### Computed band gap and mean nearest-neighbour distance of selected films that contain antimony

Calculations with vdW-DF-cx in SIESTA provided the band gap and mean nearest-neighbour distance of the 6 films that contain antimony in the table.

| crystal | crystal structure | film | band gap (eV) | mean nearest-neighbour distance (Å) |
|---|---|---|---|---|
| Ga2BiSb(100) | – | 11 Å, Bi at the surface | 0.00 | 2.89 |
| GaSb(100) | – | 11 Å, Sb at the surface | 0.00 | 2.87 |
| CdSb(010) | Pbca | 4.1 Å | 0.99 | 2.81 |
| Ga2SbAs(100) | – | 11 Å, As at the surface | 0.00 | 2.79 |
| SrCd2SbP(11-20) | P3m1 | 9.0 Å | 0.57 | 2.77 |
| Ga2SbP(100) | – | 11 Å, P at the surface | 0.00 | 2.64 |

Within this table, the mean nearest-neighbour distance cannot be inferred from the band gap. The two show no clear trend. The mean nearest-neighbour distance ranges from 2.64 Å for Ga2SbP(100) to 2.89 Å for Ga2BiSb(100).